The mean nearest-neighbour distance and density reported here for 13 crystals that contain tungsten are calculated values. They were obtained with GPAW 26.7.0, using LDA.

| crystal | mean nearest-neighbour distance (Å) | density (g/cm³) |
|---|---|---|
| TaW3 (Cmmm) | 2.7054 | 19.331 |
| TaW (Cmmm) | 2.7433 | 18.796 |
| WMo (P4/nmm) | 2.6986 | 15.316 |
| WMo (Cmm2) | 2.6966 | 15.305 |
| WMo2 (I4/mmm) | 2.6977 | 13.752 |
| TaNb2Ru2W (P4mm) | 2.7028 | 13.464 |
| TaWMoP3 (P3m1) | 2.4426 | 10.670 |
| V3W (P4/mmm) | 2.5831 | 10.533 |
| WTeSe (R3m) | 2.5748 | 9.992 |
| TaNbW2O8 (Cmmm) | 1.9747 | 9.660 |
| WMoSe4 (P-3m1) | 2.5042 | 8.502 |
| WMoPb2O8 (I-4) | 1.8926 | 8.123 |
| Al5W (R-3c) | 2.6914 | 5.941 |

The highest density in the table is found for TaW3, at 19.331 g/cm³, and the lowest for Al5W, at 5.941 g/cm³. The mean nearest-neighbour distances and densities in the table are broadly correlated: crystals with a larger mean nearest-neighbour distance mostly show a higher density. This trend is not followed by Al5W and TaWMoP3. For Al5W, the mean nearest-neighbour distance is 2.6914 Å and the density is 5.941 g/cm³, while for TaWMoP3 they are 2.4426 Å and 10.670 g/cm³. Thus the mean nearest-neighbour distance of Al5W is larger, but its density is lower. A further exception is found for TaNb2Ru2W and WMo (Cmm2): TaNb2Ru2W has the larger mean nearest-neighbour distance of the two (2.7028 Å against 2.6966 Å), yet its density (13.464 g/cm³) is lower than that of WMo (Cmm2) (15.305 g/cm³).